# Exercise: volume per atom, effective electron mass and minimum direct gap for a set of crystals that contain aluminium

The volume per atom, effective electron mass and minimum direct gap of 13 crystals that contain aluminium appear in the table that follows. They come from calculations with PBE, carried out in VASP. The mean atomic mass column is obtained from the formula alone, not from the computed results.

| crystal | structure | volume per atom (Å³) | electron mass (mₑ) | mean atomic mass (u) | minimum direct gap (eV) |
|---|---|---|---|---|---|
| Al3PN2 | Cmc2_1 | 13.236 | 0.39 | 23 | 2.610 |
| ScAlO3 | P3m1 | 11.761 | 0.46 | 24 | 3.246 |
| Al3BP4 | Cm | 18.436 | 0.32 | 27 | 0.831 |
| AlInSi2O7 | C2/m | 11.073 | 0.45 | 28 | 3.015 |
| AlGa2N3 | P6_3mc | 11.387 | 0.21 | 35 | 2.324 |
| Al3Ga2BP6 | P3m1 | 19.378 | 0.20 | 35 | 0.609 |
| AlSbO4 | P3_121 | 16.392 | 0.51 | 35 | 2.681 |
| AlGa4N5 | R3m | 11.540 | 0.17 | 38 | 1.867 |
| Y2AlGaN4 | Pmm2 | 13.861 | 0.60 | 41 | 1.288 |
| Al8As7P | Pm | 23.189 | 0.32 | 48 | 1.467 |
| AlGaSb2N4 | Pm | 15.034 | 0.85 | 50 | 0.759 |
| LaAl2BiO6 | R32 | 11.115 | 0.33 | 50 | 2.781 |
| Al3Ga2As5 | I-4m2 | 23.630 | 0.07 | 60 | 0.992 |

- The minimum direct gap and the volume per atom broadly move in opposite directions: the crystals with a larger minimum direct gap are, for the most part, those with a smaller volume per atom.
- Compare Al8As7P with AlGaSb2N4: Al8As7P has the larger minimum direct gap, 1.467 eV as against 0.759 eV, and yet its volume per atom (23.189 Å³) is larger than that of AlGaSb2N4 (15.034 Å³).
- Taking the 4 crystals that contain oxygen on their own, we find a mean minimum direct gap of 2.931 eV. For the remainder the mean is 1.416 eV.
- Looking down the minimum direct gap column, the values run from 0.609 eV for Al3Ga2BP6 up to 3.246 eV for ScAlO3.

These calculations say nothing about whether each crystal can be made, and a number of them exist only on paper.